# Computed values for films that contain strontium: band gap and surface energy

The table below lists the band gap and surface energy of 10 films that contain strontium, all calculated with PBEsol in VASP.

```
crystal         crystal structure    film  band gap (eV)  surface energy (J/m²)
SrB6(110)                   Pm-3m   8.8 Å            0.0                    3.0
SrPdAs(11-20)            P6_3/mmc   6.4 Å            0.0                    1.1
SrGaCu2(11-20)               R-3m   4.2 Å            0.0                    1.0
SrGa2CdPd(110)             P4/nmm   6.6 Å            0.0                    1.0
SrAg2(110)                   Imma   8.0 Å            0.0                    0.9
Sr2MgH6(10-10)              P-3m1   9.4 Å            1.5                    0.7
SrZnAsF(100)               P4/nmm   4.1 Å            0.9                    0.7
Sr3P4(010)                   Fdd2  12.9 Å            0.9                    0.6
SrCl2(010)                   Pnnm  16.6 Å            5.0                    0.3
Rb5Sr2Bi3(100)             I4/mmm   5.9 Å            0.3                    0.2
```

Of all the crystals in the table, SrB6(110) has the highest surface energy, 3.0 J/m², and Rb5Sr2Bi3(100) the lowest, 0.2 J/m². A larger band gap mostly goes together with a lower surface energy in this table, although some crystals depart from this. Exceptions exist, and Sr2MgH6(10-10) and Rb5Sr2Bi3(100) provide one. Although Sr2MgH6(10-10) has the larger band gap of the two, 1.5 eV against 0.3 eV, its surface energy of 0.7 J/m² is higher than that of Rb5Sr2Bi3(100), 0.2 J/m².